This page collects 8 crystals of three elements together with their mean nearest-neighbour distance, formation energy and density, which we calculated with SevenNet-0 using SevenNet. The mean atomic mass in the table was not calculated but simply worked out from each formula.

```
crystal   structure  mean atomic mass (u)  mean nearest-neighbour distance (Å)  formation energy (eV/atom)  density (g/cm³)
Al6PN5         P3m1                  21.9                               1.9364                     −1.1808            3.076
Al2CoCu      Pmc2_1                  44.1                               2.4618                     −0.3971            5.781
LiTaO3          R-3                  47.2                               1.9734                     −2.7086            6.788
CaPtO3         Cmcm                  56.6                               2.1053                     −1.6103            7.942
CsSnF3          R3c                  61.7                               2.3129                     −2.5027            4.287
Al2SbAs        Ima2                  62.7                               2.5272                     −0.3199            3.914
Mn6GaBi       P-6m2                  76.0                               2.3787                      0.2499            9.021
Ge2SnTe3     I4/mmm                 107.8                               3.0052                     −0.1640            6.176
```

Sorting the table by mean atomic mass shows the mean nearest-neighbour distance mostly rising with it, so crystals with a higher mean atomic mass usually have a larger mean nearest-neighbour distance. One exception to this is CaPtO3, which has a higher mean atomic mass than Al2CoCu (56.6 u against 44.1 u), yet its mean nearest-neighbour distance of 2.1053 Å is smaller than the 2.4618 Å of Al2CoCu.